**Calculated Poisson's ratio, Debye temperature and longitudinal speed of sound of crystals that contain tungsten**

Table entries give the Poisson's ratio, Debye temperature and longitudinal speed of sound for 18 crystals that contain tungsten. These values come from PET-OMAD-S calculations carried out in UPET. The mean atomic mass is not a calculated result. It follows directly from the chemical formula.

| crystal | Poisson's ratio | mean atomic mass (u) | elastic Debye temperature (K) | longitudinal speed of sound (km/s) |
|---|---|---|---|---|
| WSnTe2Se2 (P-1) | 0.2685 | 119.28 | 159.20 | 2.599 |
| BaW2PbO8 (I-4) | 0.3472 | 70.02 | 230.96 | 3.571 |
| TaNbW2 (F-43m) | 0.3644 | 160.38 | 269.01 | 4.422 |
| TiAg2WO6 (R3) | 0.3998 | 54.34 | 297.45 | 4.864 |
| Mg3W2 (Fmmm) | 0.2901 | 88.12 | 324.60 | 4.646 |
| TaWN (P3m1) | 0.3643 | 126.27 | 336.16 | 5.044 |
| MgWH2O5 (P-1) | 0.2890 | 32.24 | 350.01 | 4.414 |
| Ca2WSeO8 (I-4) | 0.3096 | 39.25 | 381.86 | 5.075 |
| WMoSiC (Pmm2) | 0.3492 | 79.97 | 404.95 | 5.865 |
| W3GeO8 (Immm) | 0.3542 | 62.68 | 429.23 | 5.946 |
| Ti4NbW2MoSi8 (Amm2) | 0.3185 | 60.79 | 435.57 | 6.183 |
| W4Si3Ge5 (Imm2) | 0.1972 | 98.56 | 488.75 | 5.883 |
| Ti2WSi2Ge4 (C2) | 0.2137 | 69.58 | 489.43 | 6.032 |
| NbW2Si4Ge2 (C2/m) | 0.1983 | 79.80 | 527.07 | 6.333 |
| ZrTaWC3 (P3m1) | 0.2663 | 82.01 | 541.29 | 6.477 |
| NbW3Si8 (P2/m) | 0.1947 | 72.43 | 574.09 | 6.778 |
| MgZnW2N4 (Imm2) | 0.2571 | 64.17 | 574.35 | 6.481 |
| W3Mo5N8 (C2/m) | 0.2569 | 71.46 | 638.70 | 7.237 |

The Poisson's ratio ranges from 0.1947 for NbW3Si8 to 0.3998 for TiAg2WO6. A higher Debye temperature usually goes together with a lower Poisson's ratio in this table. The tendency does not hold for W3GeO8 and WSnTe2Se2: W3GeO8 has the higher Debye temperature, 429.23 K against 159.20 K, but a higher Poisson's ratio, 0.3542 against 0.2685. The mean Poisson's ratio is 0.2453 for the 6 crystals that contain silicon. It is 0.3140 for all other crystals in the table.